Table of maximum gap near the Fermi level and maximum atomic spin moment for point defects in crystals that contain aluminium

This table holds calculated values of the maximum gap near the Fermi level and maximum atomic spin moment for 10 point defects in crystals that contain aluminium. All calculations used LDA and were run in Quantum ESPRESSO.

| crystal | crystal structure | defect | max. gap near the Fermi level (eV) | max. spin moment of an atom (μB) |
|---|---|---|---|---|
| AlBN2 | P-4m2 | N vacancy, −1.2% biaxial strain in the (001) plane, cell of 63 atoms | 2.153 | 0.06 |
| ScAlO3 | R3c | Cd-doped, cell of 40 atoms | 4.258 | 0.11 |
| ScAlN2 | R3m | F interstitial, cell of 29 atoms | 2.860 | 0.11 |
| Al5GaN6 | P31m | 6.67% Zn | 3.623 | 0.12 |
| YScAl2O6 | R3 | Hg-doped, cell of 40 atoms | 3.465 | 0.15 |
| NbAlO4 | Cmmm | F-doped, cell of 24 atoms | 1.229 | 0.15 |
| GaAlN2 | P-4m2 | Si-doped, cell of 32 atoms | 0.963 | 0.17 |
| Al2GaInN4 | P-42m | N interstitial, cell of 33 atoms | 0.622 | 0.21 |
| Al2O3 | C2/m | Al vacancy (6-fold site), cell of 29 atoms | 4.912 | 0.40 |
| Sc2AlInO6 | R3 | Ti-doped, cell of 40 atoms | 3.705 | 0.45 |

The maximum atomic spin moment does not follow the maximum gap near the Fermi level in any clear way in this set.